## Crystals that contain manganese, mean nearest-neighbour distance and density

Calculated values of the mean nearest-neighbour distance and density follow for 11 crystals that contain manganese. The method is PET-OMat-S, and the program is UPET. The mean atomic mass comes from the formula alone, not from the calculations.

\begin{tabular}{lrrr}
\hline
crystal & mean atomic mass (u) & mean nearest-neighbour distance (Å) & density (g/cm³) \\
\hline
VMnO4 (Pmn2\_1) & 28.3 & 1.9149 & 4.271 \\
MnCoB2 (Amm2) & 33.9 & 1.9801 & 7.021 \\
Sr2MnO4 (I4/mmm) & 42.0 & 2.1066 & 5.218 \\
Mn2CrNi3P3 (Amm2) & 47.9 & 2.2645 & 6.930 \\
Mn2CoSi (F-43m) & 49.2 & 2.4375 & 7.332 \\
Mn3CoNi4 (Cmmm) & 57.3 & 2.5056 & 8.068 \\
NaMnSb (P4/nmm) & 66.6 & 2.9595 & 4.311 \\
MnNiSb (I-4m2) & 78.5 & 2.5613 & 7.555 \\
MnGaRu2 (Heusler) & 81.7 & 2.5939 & 10.096 \\
Mn2ZnAu (P4/mmm) & 93.1 & 2.6913 & 10.082 \\
Ca2TiMnBi4 (P-4m2) & 127.4 & 3.0690 & 7.591 \\
\hline
\end{tabular}

The density and the mean atomic mass tend to rise together. An exception: MnCoB2, with a higher density than NaMnSb (7.021 g/cm³ against 4.311 g/cm³), has a mean atomic mass of 33.9 u, which is lower than the 66.6 u of NaMnSb. Although the atoms of NaMnSb are heavier on average than those of MnCoB2, the density of NaMnSb is lower. This follows from the volume per atom, which is 25.6 Å³ for NaMnSb and 8.0 Å³ for MnCoB2. Since density is mean atomic mass over volume per atom, the larger volume accounts for the difference. For MnNiSb, the density is 7.555 g/cm³ and the mean atomic mass is 78.5 u. For Ca2TiMnBi4, these are 7.591 g/cm³ and 127.4 u. The density is nearly the same, the mean atomic mass clearly is not. In the table, MnGaRu2 has the highest density, at 10.096 g/cm³, and VMnO4 has the lowest density, at 4.271 g/cm³.